### C-axis phonon-limited resistivity at 300 K and Drude plasma energy in a set of crystals of two elements

Here are 9 crystals of two elements. The columns show c-axis phonon-limited resistivity at 300 K and Drude plasma energy. These are calculated values. The method is PBEsol, and the program is the unnamed code. The mean atomic mass is known from the formula alone. The calculations do not produce it.

```
crystal           mean atomic mass (u)  c-axis phonon-limited resistivity at 300 K (μΩ cm)  Drude plasma energy (eV)
AlB2 (P6/mmm)                     16.2                                                 3.3                     9.040
ZrS (P4/nmm)                      61.6                                               105.9                     6.326
Cu3Ge (I4/mmm)                    65.8                                                 9.7                     7.025
Ag2F (CdI2 type)                  78.2                                                55.2                     4.706
CuMo (P4/mmm)                     79.7                                                24.8                     7.631
In3Pd2 (P-3m1)                   111.5                                                12.4                     5.673
Ga3Pt2 (P-3m1)                   119.9                                                26.5                     5.182
Pt5Mo (P-62m)                    178.6                                                78.5                     3.960
AuPt (R-3m)                      196.0                                                 3.3                     6.908
```

AlB2 has the highest Drude plasma energy in the table, at 9.040 eV. Pt5Mo has the lowest, at 3.960 eV. A higher c-axis phonon-limited resistivity at 300 K mostly goes with a lower Drude plasma energy. The link is not strict. Not every pair fits. ZrS has the higher c-axis phonon-limited resistivity at 300 K, 105.9 μΩ cm compared with 55.2 μΩ cm for Ag2F. Its Drude plasma energy, 6.326 eV, is higher than the 4.706 eV of Ag2F. Consider the crystals that contain platinum. There are 3 of them. On average their Drude plasma energy is 5.350 eV, against 6.734 eV for the others.